Crystals of four elements compared by density of states near the Fermi level and Fermi velocity

For 11 crystals of four elements, we calculated density of states near the Fermi level and Fermi velocity with optB88-vdW, using CP2K 2026.2. The results are given in the following table. Before these calculations, all structures were relaxed with PBEsol. Unlike the other columns, the mean atomic mass is taken from the formula and not from the calculations.

| crystal | DOS within 0.2 eV of the Fermi level (states/eV per atom) | mean Fermi velocity (×10⁵ m/s) | mean atomic mass (u) |
|---|---|---|---|
| TaNbCN (R3m) | 0.29 | 7.8 | 75 |
| GaInSbN (Pmm2) | 0.28 | 7.5 | 80 |
| GaAgTeSe (Cm) | 0.42 | 6.7 | 96 |
| GaTlTeSe (P4mm) | 0.41 | 6.4 | 120 |
| SrHfBiSb (R3m) | 0.23 | 6.1 | 149 |
| ZrHfSiN (R3m) | 0.44 | 5.8 | 78 |
| HfTiSiN (R3m) | 0.55 | 4.7 | 67 |
| HfVSiN (R3m) | 0.62 | 3.3 | 68 |
| TaNbAsP (Imm2) | 0.16 | 3.3 | 95 |
| HfMoSiN (R3m) | 0.74 | 3.1 | 79 |
| YZrHCl (R3m) | 1.08 | 1.6 | 54 |

There is a general tendency for the density of states near the Fermi level to be lower in crystals whose mean atomic mass is higher. Not every pair follows the rule. For GaAgTeSe the mean atomic mass is 96 u and for TaNbCN it is 75 u, yet the density of states near the Fermi level of GaAgTeSe (0.42 states/eV per atom) is higher than that of TaNbCN (0.29 states/eV per atom). Of all entries, TaNbAsP shows the lowest density of states near the Fermi level, 0.16 states/eV per atom, and YZrHCl the highest, 1.08 states/eV per atom.